# Results for crystals that contain sulfur: refractive index and birefringence

Listed below are 15 crystals that contain sulfur together with their refractive index and birefringence. Each value is the result of an r2SCAN calculation performed in the unnamed code.

\begin{tabular}{lrrr}
\hline
crystal & structure & long-wavelength refractive index & birefringence, extraordinary less ordinary index \\
\hline
HfSiS4 & I4\_1/amd & 2.746 & 0.2341 \\
Zn2GaAgS4 & I-42m & 2.419 & -0.0203 \\
Mg6Se5S & P-62m & 2.380 & -0.0025 \\
ZnCd3S4 & P-43m & 2.348 & 0.0000 \\
GeS2 & I-42d & 2.305 & 0.0439 \\
Be2SeS & P-4m2 & 2.295 & 0.0002 \\
MgZn3S4 & P-43m & 2.229 & 0.0000 \\
Mg2InAgS4 & I-42m & 2.196 & -0.0313 \\
LiGaS2 & I-42d & 2.138 & 0.0629 \\
BaS & rock salt & 2.092 & 0.0000 \\
Na3SbS4 & I-43m & 2.090 & 0.0000 \\
Ca2AlAgS4 & I-42m & 2.062 & -0.0739 \\
NaAlS2 & I-42d & 1.938 & 0.0041 \\
K3SbS4 & I-43m & 1.919 & 0.0000 \\
CaSO4 & F-43m & 1.333 & 0.0000 \\
\hline
\end{tabular}

No clear relation between the birefringence and the refractive index can be seen in this table. Of the crystals in the table, HfSiS4 has the highest refractive index at 2.746, and CaSO4 the lowest at 1.333.